# Computed work function, density of states near the Fermi level and net spin moment per atom of films that contain nickel

Calculations with r2SCAN+rVV10, run in the unnamed code, gave the work function, density of states near the Fermi level and net spin moment per atom of 9 films that contain nickel, which are listed in the table. The calculations started from crystal structures that had been relaxed with PBE.

```json
[
  {"crystal": "Fe4Ni(110)", "crystal structure": "I4/m", "film": "13.5 Å", "work function (eV)": 4.0, "DOS within 0.2 eV of the Fermi level (states/eV per atom)": 0.76, "net moment per atom (μB)": 2.5},
  {"crystal": "HfFe2Ni2As2(001)", "crystal structure": "–", "film": "8 Å, Fe at the surface", "work function (eV)": 4.3, "DOS within 0.2 eV of the Fermi level (states/eV per atom)": 0.70, "net moment per atom (μB)": 0.9},
  {"crystal": "FeCoNi(11-20)", "crystal structure": "P3m1", "film": "6.3 Å", "work function (eV)": 4.3, "DOS within 0.2 eV of the Fermi level (states/eV per atom)": 0.86, "net moment per atom (μB)": 1.9},
  {"crystal": "Fe2CoNi(010)", "crystal structure": "Cm", "film": "5.0 Å", "work function (eV)": 4.3, "DOS within 0.2 eV of the Fermi level (states/eV per atom)": 0.80, "net moment per atom (μB)": 2.2},
  {"crystal": "Fe3CoNiPd(010)", "crystal structure": "Amm2", "film": "5.6 Å", "work function (eV)": 4.6, "DOS within 0.2 eV of the Fermi level (states/eV per atom)": 0.82, "net moment per atom (μB)": 2.0},
  {"crystal": "Ga2Fe3Ni3(111)", "crystal structure": "–", "film": "8 Å, Ni at the surface", "work function (eV)": 4.8, "DOS within 0.2 eV of the Fermi level (states/eV per atom)": 0.49, "net moment per atom (μB)": 1.2},
  {"crystal": "Fe3Co2Ni(11-20)", "crystal structure": "P-3m1", "film": "4.0 Å", "work function (eV)": 4.8, "DOS within 0.2 eV of the Fermi level (states/eV per atom)": 0.58, "net moment per atom (μB)": 2.2},
  {"crystal": "MnCo2Ni(110)", "crystal structure": "Pmm2", "film": "6.1 Å", "work function (eV)": 4.8, "DOS within 0.2 eV of the Fermi level (states/eV per atom)": 0.82, "net moment per atom (μB)": 2.0},
  {"crystal": "FeNi(101)", "crystal structure": "P4/mmm", "film": "6.2 Å", "work function (eV)": 5.0, "DOS within 0.2 eV of the Fermi level (states/eV per atom)": 0.80, "net moment per atom (μB)": 1.8}
]
```

The density of states near the Fermi level ranged from 0.49 states/eV per atom for Ga2Fe3Ni3(111) to 0.86 states/eV per atom for FeCoNi(11-20), so these two crystals had the lowest and the highest density of states near the Fermi level in the set. In this table, the work function and the density of states near the Fermi level showed no clear relation.